**Table of elastic constant C13, longitudinal speed of sound, elastic constant C44 and transverse speed of sound for crystals of space group P-6m2 that contain oxygen**

The table below lists the elastic constant C13, longitudinal speed of sound, elastic constant C44 and transverse speed of sound of 9 crystals of space group P-6m2 that contain oxygen, calculated with MACE-MPA-0 in MACE 0.3.16.

```json
[
  {"crystal": "Y2Te2O", "C13 (GPa)": 22, "longitudinal speed of sound (km/s)": 3.30, "C44 (GPa)": 3.44, "transverse speed of sound (km/s)": 1.1},
  {"crystal": "RbCa4AsO3", "C13 (GPa)": 11, "longitudinal speed of sound (km/s)": 4.23, "C44 (GPa)": 6.82, "transverse speed of sound (km/s)": 2.1},
  {"crystal": "CsCa4AsO3", "C13 (GPa)": 15, "longitudinal speed of sound (km/s)": 4.35, "C44 (GPa)": 10.97, "transverse speed of sound (km/s)": 2.3},
  {"crystal": "GaInBi2O6", "C13 (GPa)": 113, "longitudinal speed of sound (km/s)": 4.96, "C44 (GPa)": 69.72, "transverse speed of sound (km/s)": 2.4},
  {"crystal": "Ga2CuAuO4", "C13 (GPa)": 85, "longitudinal speed of sound (km/s)": 4.85, "C44 (GPa)": 25.50, "transverse speed of sound (km/s)": 2.4},
  {"crystal": "KCa4AsO3", "C13 (GPa)": 15, "longitudinal speed of sound (km/s)": 4.96, "C44 (GPa)": 12.77, "transverse speed of sound (km/s)": 2.5},
  {"crystal": "Y4P2O3", "C13 (GPa)": 72, "longitudinal speed of sound (km/s)": 5.76, "C44 (GPa)": 25.72, "transverse speed of sound (km/s)": 2.8},
  {"crystal": "YGaIn2O6", "C13 (GPa)": 91, "longitudinal speed of sound (km/s)": 5.95, "C44 (GPa)": 52.97, "transverse speed of sound (km/s)": 2.8},
  {"crystal": "Lu2ScAlO6", "C13 (GPa)": 119, "longitudinal speed of sound (km/s)": 6.13, "C44 (GPa)": 104.54, "transverse speed of sound (km/s)": 3.3}
]
```

The highest transverse speed of sound belongs to Lu2ScAlO6, at 3.3 km/s. The lowest belongs to Y2Te2O, at 1.1 km/s. As a rule, the longitudinal speed of sound tends to be higher where the transverse speed of sound is higher.